Electron affinity, ionisation energy and in-plane Young's modulus for a set of single layers

Calculations with PBEsol, performed in VASP, yield the electron affinity, ionisation energy and in-plane Young's modulus of the 7 single layers listed below.

```
crystal    electron affinity (eV)  ionisation energy (eV)  in-plane Young's modulus (N/m)
SbAsTeSe2                     4.8                    5.24                           66.43
InSbS3                        4.6                    6.02                           61.80
BAs                           4.2                    4.96                          118.24
AlB3P4                        3.9                    5.27                           99.71
InF                           3.0                    4.83                           16.68
LiClO4                        1.9                    7.96                           23.64
CsF                           0.7                    5.16                           25.76
```

With respect to the ionisation energy, the extremes are LiClO4 at 7.96 eV and InF at 4.83 eV. For the crystals in the table, the ionisation energy does not follow the electron affinity in any evident way.